### Computed elastic constant C13, density and elastic constant C11 of selected crystals of space group R3m that contain cobalt

Below are the elastic constant C13, density and elastic constant C11 of 10 crystals of space group R3m that contain cobalt. All values were calculated with PET-OMat-S in UPET 0.3.1.

| crystal | C13 (GPa) | density (g/cm³) | C11 (GPa) |
|---|---|---|---|
| Ti2AlCo | 74 | 5.01 | 168.25 |
| TiCoPt3Si10 | 89 | 6.86 | 185.21 |
| CoNiPtSi3 | 138 | 7.91 | 185.57 |
| CoPtRu2Si8 | 145 | 6.33 | 205.18 |
| AlCoCu2 | 85 | 7.22 | 213.33 |
| MnCo2Pd2 | 94 | 9.58 | 239.44 |
| Co2Cu2Ag | 79 | 9.19 | 245.25 |
| Co2NiPd2 | 110 | 10.09 | 313.12 |
| Ti3TaCo8 | 110 | 8.94 | 328.73 |
| CoRu3Mo3 | 152 | 10.82 | 391.21 |

Crystals with a higher density mostly have a higher elastic constant C11 as well. Compared with Ti3TaCo8, MnCo2Pd2 has a higher density (9.58 g/cm³ against 8.94 g/cm³) but a lower elastic constant C11 (239.44 GPa against 328.73 GPa), which runs against the trend. The density ranges from 5.01 g/cm³ for Ti2AlCo to 10.82 g/cm³ for CoRu3Mo3. Whether all of these crystals can be made is not shown by the calculations, and some exist only on paper.